### Calculated mean nearest-neighbour distance and density of states near the Fermi level of crystals that contain platinum

Below are mean nearest-neighbour distance and density of states near the Fermi level for 13 crystals that contain platinum, as obtained from calculations with rVV10 in the unnamed code.

```
crystal           mean nearest-neighbour distance (Å)  DOS within 0.2 eV of the Fermi level (states/eV per atom)
TaPt2S6 (C2/m)                                  2.442                                                       0.59
PtMoS4 (C2/m)                                   2.445                                                       0.56
PtS2 (P6_3/mmc)                                 2.487                                                       0.69
TaPtSe2S2 (C2/m)                                2.514                                                       0.55
NbPtSe2S2 (C2/m)                                2.517                                                       0.60
PtWSe4 (P2/m)                                   2.573                                                       0.56
TiPtSi2 (Pmn2_1)                                2.575                                                       0.45
Pt2TeSe2S (P3m1)                                2.579                                                       0.33
PtMoSe4 (P-6m2)                                 2.590                                                       0.57
HfPtSi2 (Pmn2_1)                                2.615                                                       0.31
Pt3Te2Se4 (P3m1)                                2.632                                                       0.33
PtSnSe4 (P-3m1)                                 2.679                                                       0.20
ZrPtSb2Br2 (Pm)                                 2.700                                                       0.42
```

The density of states near the Fermi level ranges from 0.20 states/eV per atom for PtSnSe4 to 0.69 states/eV per atom for PtS2. The data show a tendency for density of states near the Fermi level to decrease as mean nearest-neighbour distance increases: entries with a larger mean nearest-neighbour distance mostly have a lower density of states near the Fermi level. Compared with PtMoS4, NbPtSe2S2 has a larger mean nearest-neighbour distance (2.517 Å against 2.445 Å) but a higher density of states near the Fermi level (0.60 states/eV per atom against 0.56 states/eV per atom), contrary to the tendency. Some of these crystals exist only on paper, and calculations of this kind cannot show whether all of them can be made.